The table below lists the formation energy, Fermi velocity and maximum zone-centre phonon frequency without LO shift of 8 crystals of two elements, calculated with PBE in SIESTA.

```json
[
  {"crystal": "ZrTa", "structure": "P-3m1", "formation energy (eV/atom)": 0.2593, "mean Fermi velocity (×10⁵ m/s)": 2.707, "max. phonon at Γ, no LO shift (cm⁻¹)": 185.32},
  {"crystal": "AgTe", "structure": "zinc blende", "formation energy (eV/atom)": 0.1622, "mean Fermi velocity (×10⁵ m/s)": 5.109, "max. phonon at Γ, no LO shift (cm⁻¹)": 122.12},
  {"crystal": "Al2Ga", "structure": "CdI2 type", "formation energy (eV/atom)": 0.0207, "mean Fermi velocity (×10⁵ m/s)": 13.683, "max. phonon at Γ, no LO shift (cm⁻¹)": 257.66},
  {"crystal": "Hf3Zn", "structure": "Pmm2", "formation energy (eV/atom)": -0.0142, "mean Fermi velocity (×10⁵ m/s)": 2.141, "max. phonon at Γ, no LO shift (cm⁻¹)": 152.09},
  {"crystal": "LaMg", "structure": "CsCl type", "formation energy (eV/atom)": -0.1146, "mean Fermi velocity (×10⁵ m/s)": 3.673, "max. phonon at Γ, no LO shift (cm⁻¹)": 209.55},
  {"crystal": "Ir3Si", "structure": "Cu3Au type", "formation energy (eV/atom)": -0.1752, "mean Fermi velocity (×10⁵ m/s)": 2.857, "max. phonon at Γ, no LO shift (cm⁻¹)": 214.94},
  {"crystal": "TiAl3", "structure": "I4/mmm", "formation energy (eV/atom)": -0.4113, "mean Fermi velocity (×10⁵ m/s)": 4.534, "max. phonon at Γ, no LO shift (cm⁻¹)": 346.95},
  {"crystal": "CoSi2", "structure": "fluorite", "formation energy (eV/atom)": -0.4332, "mean Fermi velocity (×10⁵ m/s)": 7.309, "max. phonon at Γ, no LO shift (cm⁻¹)": 334.64}
]
```

ZrTa shows the highest formation energy in the table (0.2593 eV/atom), while the lowest belongs to CoSi2 (-0.4332 eV/atom). Taken as a whole, the table shows a tendency for the maximum zone-centre phonon frequency without LO shift to be lower in crystals whose formation energy is higher. Not every pair follows the pattern. For Al2Ga and LaMg, the formation energies are 0.0207 eV/atom and -0.1146 eV/atom, so Al2Ga has the higher formation energy, yet the maximum zone-centre phonon frequencies without LO shift are 257.66 cm⁻¹ and 209.55 cm⁻¹, and the maximum zone-centre phonon frequency without LO shift of Al2Ga is the higher one.